**Crystals that contain hydrogen and their calculated band gap and mean nearest-neighbour distance**

The values in the table come from PBE+D3(BJ) calculations in VASP 6.6.1 and give the band gap and mean nearest-neighbour distance of 10 crystals that contain hydrogen.

| crystal | structure | band gap (eV) | mean nearest-neighbour distance (Å) |
|---|---|---|---|
| InH4NF4 | I4/mcm | 4.06 | 1.553 |
| TiSb2H2O6 | P-3m1 | 2.19 | 1.823 |
| ErAuH2F2 | R3m | 0.00 | 2.065 |
| KP2HO6 | R32 | 0.20 | 1.799 |
| SrHCl | P4/nmm | 4.00 | 2.667 |
| CdHgH2F2 | Cmmm | 0.00 | 2.082 |
| NaH2N | P4_2/ncm | 2.58 | 1.388 |
| NbSbH8 | Cmmm | 0.00 | 1.468 |
| CuBiH4 | Cmmm | 0.00 | 1.771 |
| ScH4NF4 | I4/mcm | 6.05 | 1.520 |

The table shows no clear relation between the band gap and the mean nearest-neighbour distance. The mean nearest-neighbour distance ranges from 1.388 Å for NaH2N to 2.667 Å for SrHCl. Although InH4NF4 and SrHCl share almost the same band gap (4.06 eV and 4.00 eV), their mean nearest-neighbour distance is clearly different, 1.553 Å and 2.667 Å. Not every crystal here is known to exist outside of calculations, and this kind of calculation cannot settle whether it can be made.